Worked example: elastic constant C44 and elastic constant C12 of crystals of four elements

We look at 9 crystals of four elements. The table gives their elastic constant C44 and elastic constant C12. The values were calculated in MACE with MACE-MPA-0. Unlike the other values, the mean atomic mass follows directly from the formula.

| crystal | structure | C44 (GPa) | mean atomic mass (u) | C12 (GPa) |
|---|---|---|---|---|
| SrLi3AuSb2 | R3m | 8.23 | 78.4 | 25 |
| MgHg3S2O2 | P3m1 | 10.04 | 90.3 | 36 |
| Ba2AlOsS6 | Fm-3m | 14.42 | 68.4 | 55 |
| NiPtRuSi6 | P3m1 | 23.16 | 58.2 | 142 |
| ScAl5Ag6O12 | P-31m | 30.11 | 42.5 | 87 |
| Mg2HfSnO6 | R3 | 67.54 | 44.2 | 114 |
| La2MnAlO6 | P4/mmm | 101.12 | 45.6 | 122 |
| TiAlMoC | P6_3mc | 111.49 | 45.7 | 139 |
| ZrTiMoN3 | P3m1 | 128.00 | 46.2 | 170 |

Crystals with a higher elastic constant C12 mostly have a higher elastic constant C44 as well. The trend has exceptions. One is NiPtRuSi6. Its elastic constant C12 is 142 GPa, above the 114 GPa of Mg2HfSnO6. But its elastic constant C44, 23.16 GPa, is lower than the 67.54 GPa of Mg2HfSnO6. ZrTiMoN3 has the highest elastic constant C44 in the table, 128.00 GPa. The lowest elastic constant C44 belongs to SrLi3AuSb2, with 8.23 GPa.